For 19 crystals with the bcc structure, the density and volume per atom listed in the table are results of calculations carried out with VASP at the RPBE level.

```
crystal  density (g/cm³)  volume per atom (Å³)
Ag                  9.50                  18.9
W                  18.64                  16.4
Re                 20.30                  15.2
Y                   4.29                  34.4
Pt                 20.16                  16.1
La                  5.76                  40.0
B                   2.88                   6.2
Ni                  8.66                  11.2
Os                 21.16                  14.9
Hf                 12.93                  22.9
Al                  2.60                  17.2
Se                  6.27                  20.9
Lu                  9.33                  31.1
Pb                 10.36                  33.2
Sb                  7.28                  27.8
Tl                 10.07                  33.7
Li                  0.55                  20.8
Co                  9.05                  10.8
Ba                  3.30                  69.0
```

Within this table, the density and the volume per atom show no clear relation to each other. The density of a crystal is the mean atomic mass divided by the volume per atom. With the mass in u and the volume in Å³, multiplying by 1.6605 gives the density in g/cm³.